### Values of electron affinity, ionisation energy and band gap in films that contain selenium

Here are 6 films that contain selenium with their electron affinity, ionisation energy and band gap. The values were calculated with MS2, using VASP 6.6.1. The crystal structures themselves had been relaxed beforehand with a different method, r2SCAN.

| crystal | crystal structure | film | electron affinity (eV) | ionisation energy (eV) | band gap (eV) |
|---|---|---|---|---|---|
| MnSeO3(100) | Pnma | 12.0 Å | 4.0 | 5.6 | 1.688 |
| InAgSe2(110) | I-42d | 13.1 Å | 4.7 | 5.7 | 1.054 |
| Na2Se(110) | antifluorite | 9.7 Å | 2.2 | 4.7 | 2.503 |
| Pb2SeS(11-20) | R-3m | 8.6 Å | 3.3 | 4.7 | 1.372 |
| CaSe(110) | rock salt | 10.4 Å | 2.3 | 4.4 | 2.104 |
| CdSe(110) | zinc blende | 8.8 Å | 4.2 | 5.9 | 1.659 |

On the whole, the ionisation energy goes up with the electron affinity: where the electron affinity is larger, the ionisation energy is mostly higher too. Compare InAgSe2(110) with CdSe(110): the electron affinity is 4.7 eV for InAgSe2(110) and 4.2 eV for CdSe(110), so InAgSe2(110) has the larger electron affinity. Even so, its ionisation energy of 5.7 eV is lower than the 5.9 eV of CdSe(110). InAgSe2(110) has the largest electron affinity in the table, at 4.7 eV. The smallest electron affinity belongs to Na2Se(110), at 2.2 eV.